### Band gaps of crystals that contain oxygen

For 13 crystals that contain oxygen, band gaps as calculated with PBE using the unnamed code. Before these calculations, all structures were relaxed with PBEsol. The mean atomic mass is not calculated but taken from the formula. Not all crystals listed here are necessarily possible to make. Some exist only on paper, and calculations like these do not settle the question.

```json
[
  {"crystal": "HfO2", "structure": "I4/m", "band gap (eV)": 4.01, "mean atomic mass (u)": 70.2},
  {"crystal": "YbWSnO6", "structure": "P4mm", "band gap (eV)": 0.00, "mean atomic mass (u)": 63.5},
  {"crystal": "SnO2", "structure": "I4/m", "band gap (eV)": 0.55, "mean atomic mass (u)": 50.2},
  {"crystal": "SnO2", "structure": "I4_1/amd", "band gap (eV)": 1.59, "mean atomic mass (u)": 50.2},
  {"crystal": "HfTiNb2O8", "structure": "Pmmm", "band gap (eV)": 0.00, "mean atomic mass (u)": 45.0},
  {"crystal": "NbO2", "structure": "I4/mmm", "band gap (eV)": 0.00, "mean atomic mass (u)": 41.6},
  {"crystal": "ZrO2", "structure": "I4/m", "band gap (eV)": 3.96, "mean atomic mass (u)": 41.1},
  {"crystal": "HfTiV2O8", "structure": "Pmmm", "band gap (eV)": 0.00, "mean atomic mass (u)": 38.0},
  {"crystal": "NbVO4", "structure": "Cmmm", "band gap (eV)": 0.00, "mean atomic mass (u)": 34.6},
  {"crystal": "TiO2", "structure": "I4/m", "band gap (eV)": 1.64, "mean atomic mass (u)": 26.6},
  {"crystal": "Si3GeO8", "structure": "C2/m", "band gap (eV)": 3.90, "mean atomic mass (u)": 23.7},
  {"crystal": "Mg14CoCuO16", "structure": "P4/mmm", "band gap (eV)": 0.00, "mean atomic mass (u)": 22.5},
  {"crystal": "TiSi2O6", "structure": "C2", "band gap (eV)": 4.31, "mean atomic mass (u)": 22.2}
]
```

With one element replaced down its group (TiO2 1.64 eV, ZrO2 3.96 eV, HfO2 4.01 eV), band gap goes up at each step. Band gap shows no clear dependence on mean atomic mass among these crystals. Similar mean atomic mass, different band gap: NbO2 has 41.6 u and 0.00 eV, ZrO2 has 41.1 u and 3.96 eV.